**Sheets that contain lead and their calculated band gap, layer spacing and ionisation energy**

These 7 sheets that contain lead are listed with their band gap, layer spacing and ionisation energy, which we calculated with PBE+D3(BJ) in VASP 6.6.1.

| crystal | form | band gap (eV) | layer spacing (Å) | ionisation energy (eV) |
|---|---|---|---|---|
| SnPbI6 | 2 layers | 0.7 | 6.61 | 6.073 |
| SnPbO2 | 2 layers | 1.7 | 5.22 | 5.256 |
| MnPbI2Cl2 | 2 layers | 1.8 | 6.45 | 5.919 |
| SnPb3I8 | 2 layers | 2.2 | 7.07 | 5.959 |
| PbI2 | 4 layers | 2.3 | 6.99 | 6.127 |
| MgPb3I8 | 2 layers | 2.5 | 6.96 | 6.093 |
| SrPbI2Br2 | 2 layers | 2.8 | 6.81 | 6.614 |

- Looking at band gap, the range runs from 0.7 eV for SnPbI6 up to 2.8 eV for SrPbI2Br2.
- A larger band gap usually comes with a higher ionisation energy here, with some exceptions.
- MnPbI2Cl2 breaks this: its band gap is larger than that of SnPbI6, 1.8 eV against 0.7 eV, yet its ionisation energy is lower, 5.919 eV against 6.073 eV.